Table of maximum zone-centre phonon frequencies without LO shift for crystals of space group P3m1 that contain sulfur

We calculated maximum zone-centre phonon frequencies without LO shift for 10 crystals of space group P3m1 that contain sulfur. The method was MACE-MPA-0+D3(BJ). The program was MACE. The results are listed below. The mean atomic mass is derived from the formula, not from the calculations.

```
crystal     max. phonon at Γ, no LO shift (cm⁻¹)  mean atomic mass (u)
In4Se3S                                      265                  91.0
Ga2In2Se3S                                   292                  79.8
SnSeS                                        305                  76.6
Zr2Se3S                                      302                  75.2
MgBeHg2S4                                    580                  70.3
ZrSeS                                        302                  67.4
Mg2ZnTe2S                                    357                  66.9
TiPtS4                                       369                  61.9
Al4TeSe2S                                    417                  53.2
Al4Se3S                                      434                  47.1
```

Where the maximum zone-centre phonon frequency without LO shift is higher, the mean atomic mass is usually lower. MgBeHg2S4 and TiPtS4 run against this tendency. The maximum zone-centre phonon frequency without LO shift of MgBeHg2S4 is higher, at 580 cm⁻¹ against 369 cm⁻¹. Yet its mean atomic mass is higher, at 70.3 u against 61.9 u. The 7 crystals that contain selenium have a mean maximum zone-centre phonon frequency without LO shift of 331 cm⁻¹. The others have a mean of 435 cm⁻¹. The maximum zone-centre phonon frequency without LO shift ranges from 265 cm⁻¹ for In4Se3S to 580 cm⁻¹ for MgBeHg2S4.